Here we look at 6 crystals of space group Pbca. Their formation energy and mean nearest-neighbour distance, given in the table, come from calculations with SevenNet-l3i5 carried out in SevenNet 0.13.0. The mean atomic mass is simply obtained from the formula of each crystal, not from the calculations.

```
crystal  formation energy (eV/atom)  mean nearest-neighbour distance (Å)  mean atomic mass (u)
ZrO2                        −3.3394                                2.137                 41.07
NbSb2O6                     −1.7145                                2.027                 48.05
HfO2                        −3.5476                                2.107                 70.16
TiO2                        −3.0331                                1.885                 26.62
CdSb                        −0.0518                                2.861                117.09
NbP2O6                      −1.8083                                1.715                 27.87
```

- The mean nearest-neighbour distance ranges from 1.715 Å for NbP2O6 up to 2.861 Å for CdSb.
- As a rule, though not without exceptions, a higher mean atomic mass goes together with a larger mean nearest-neighbour distance in this table.
- One exception is NbSb2O6 compared with ZrO2. Its mean atomic mass of 48.05 u exceeds the 41.07 u of ZrO2, while its mean nearest-neighbour distance of 2.027 Å is smaller than the 2.137 Å of ZrO2.
- No steady trend in the mean nearest-neighbour distance appears in the series TiO2 1.885 Å, ZrO2 2.137 Å, HfO2 2.107 Å, even though only one element descends its group of the periodic table.